## Crystals that contain aluminium: Debye temperature, formation energy and mean nearest-neighbour distance

The table lists Debye temperature, formation energy and mean nearest-neighbour distance for 10 crystals that contain aluminium, calculated with MACE-MPA-0 in MACE.

| crystal | structure | elastic Debye temperature (K) | formation energy (eV/atom) | mean nearest-neighbour distance (Å) |
|---|---|---|---|---|
| Al4Ni3Cu3Ag2 | P3m1 | 281.3 | −0.236 | 2.4806 |
| YAlO3 | Imma | 603.5 | −3.434 | 1.9755 |
| Al2CoRu | I4mm | 581.7 | −0.638 | 2.5183 |
| AlInC3N6 | R3c | 530.3 | −0.284 | 1.3897 |
| Al2Ru | Fddd | 555.1 | −0.675 | 2.5797 |
| AlGa4Sb2As3 | Cm | 268.5 | −0.275 | 2.5272 |
| Nb2AlGa5 | Cmmm | 472.5 | −0.333 | 2.6731 |
| YScAl2O6 | P4/mmm | 761.2 | −3.171 | 1.9798 |
| YSc2AlO6 | P-6m2 | 497.4 | −3.340 | 2.0340 |
| TaAl2Rh | P4/mmm | 344.5 | −0.460 | 2.7548 |

Debye temperature ranges from 268.5 K for AlGa4Sb2As3 to 761.2 K for YScAl2O6. Debye temperature and formation energy tend to move in opposite directions: where Debye temperature is higher, formation energy is usually lower. Al2CoRu and YSc2AlO6 break the pattern. Debye temperature: 581.7 K for Al2CoRu, 497.4 K for YSc2AlO6. Formation energy: −0.638 eV/atom for Al2CoRu, −3.340 eV/atom for YSc2AlO6, so the formation energy of Al2CoRu is higher. The same break in the trend shows for AlInC3N6 and TaAl2Rh. The Debye temperature of AlInC3N6 is higher, 530.3 K against 344.5 K, while its formation energy (−0.284 eV/atom) is higher than that of TaAl2Rh (−0.460 eV/atom). Mean Debye temperature: 620.7 K for the 3 crystals that contain oxygen, 433.4 K for the rest.